This table holds calculated minimum optical phonon frequency, volume per atom and elastic constant C12 of 13 crystals that contain silicon. Method: MACE-MPA-0, program: MACE 0.3.16.

```json
[
  {"crystal": "LaCo2SiGe", "structure": "I4mm", "min. optical phonon at Γ (cm⁻¹)": 113, "volume per atom (Å³)": 16.64, "C12 (GPa)": 58.14},
  {"crystal": "SiSnSe4", "structure": "I-4", "min. optical phonon at Γ (cm⁻¹)": 46, "volume per atom (Å³)": 30.34, "C12 (GPa)": 0.72},
  {"crystal": "CoSi", "structure": "P2_13", "min. optical phonon at Γ (cm⁻¹)": 176, "volume per atom (Å³)": 10.74, "C12 (GPa)": 170.40},
  {"crystal": "HfTiTa2Si4", "structure": "R3m", "min. optical phonon at Γ (cm⁻¹)": 80, "volume per atom (Å³)": 16.98, "C12 (GPa)": 50.83},
  {"crystal": "VWSi4", "structure": "I4_1/amd", "min. optical phonon at Γ (cm⁻¹)": 122, "volume per atom (Å³)": 13.16, "C12 (GPa)": 94.14},
  {"crystal": "HfCoPdSi2", "structure": "I-4m2", "min. optical phonon at Γ (cm⁻¹)": 88, "volume per atom (Å³)": 14.54, "C12 (GPa)": 138.51},
  {"crystal": "ZrTa2Si3", "structure": "P-3m1", "min. optical phonon at Γ (cm⁻¹)": 102, "volume per atom (Å³)": 17.43, "C12 (GPa)": 43.34},
  {"crystal": "SrSi2Pb2", "structure": "P-3m1", "min. optical phonon at Γ (cm⁻¹)": 57, "volume per atom (Å³)": 28.74, "C12 (GPa)": 56.38},
  {"crystal": "V4GaNi4Si3", "structure": "P-43m", "min. optical phonon at Γ (cm⁻¹)": 128, "volume per atom (Å³)": 13.79, "C12 (GPa)": 120.69},
  {"crystal": "Si6SnC", "structure": "P-42m", "min. optical phonon at Γ (cm⁻¹)": 96, "volume per atom (Å³)": 18.77, "C12 (GPa)": 71.16},
  {"crystal": "Cu2SiGeO6", "structure": "R3", "min. optical phonon at Γ (cm⁻¹)": 113, "volume per atom (Å³)": 9.71, "C12 (GPa)": 172.13},
  {"crystal": "Ti12In2SiSn", "structure": "P-6m2", "min. optical phonon at Γ (cm⁻¹)": 78, "volume per atom (Å³)": 17.37, "C12 (GPa)": 146.27},
  {"crystal": "LiFe6SiGe3", "structure": "R3m", "min. optical phonon at Γ (cm⁻¹)": 79, "volume per atom (Å³)": 12.68, "C12 (GPa)": 112.55}
]
```

A lower elastic constant C12 is mostly found in crystals whose volume per atom is larger. An exception: Ti12In2SiSn has a larger volume per atom than VWSi4 (17.37 Å³ against 13.16 Å³), while its elastic constant C12 is higher (146.27 GPa against 94.14 GPa). ZrTa2Si3 and Ti12In2SiSn match in volume per atom (17.43 Å³ against 17.37 Å³) but not in elastic constant C12 (43.34 GPa against 146.27 GPa).